**A table of band gap, effective electron mass and effective hole mass for crystals that contain indium**

What follows is a table of 10 crystals that contain indium with their band gap, effective electron mass and effective hole mass, each value calculated with PBE+D3(BJ) in VASP 6.6.1. For the structures, I took the ones previously relaxed with PBE.

```
crystal	structure	band gap (eV)	electron mass (mₑ)	hole mass (mₑ)
In2SiGeO7	Imma	1.3	0.22	4.375
In4Si3GeO14	R-3m	1.6	0.24	3.266
Al3InO6	R3	3.5	0.35	2.248
AlInO3	R-3c	2.0	0.26	1.760
In2Ag3BiO6	C2/m	1.8	0.95	1.567
InCu7O4	C2/m	0.5	0.23	1.382
Al2InP3	P3m1	1.3	0.36	0.300
AlInBAs2P	C222_1	0.5	0.13	0.179
Al3In2As5	C2	0.8	0.06	0.163
Al2Ga2InAs5	Cm	0.5	0.04	0.101
```

The band gap follows the effective electron mass fairly well, in the sense that crystals whose effective electron mass is larger mostly have a larger band gap too. An example that does not follow the pattern is In2Ag3BiO6, whose effective electron mass of 0.95 mₑ exceeds the 0.35 mₑ of Al3InO6, while the band gap of In2Ag3BiO6 (1.8 eV) is smaller than that of Al3InO6 (3.5 eV).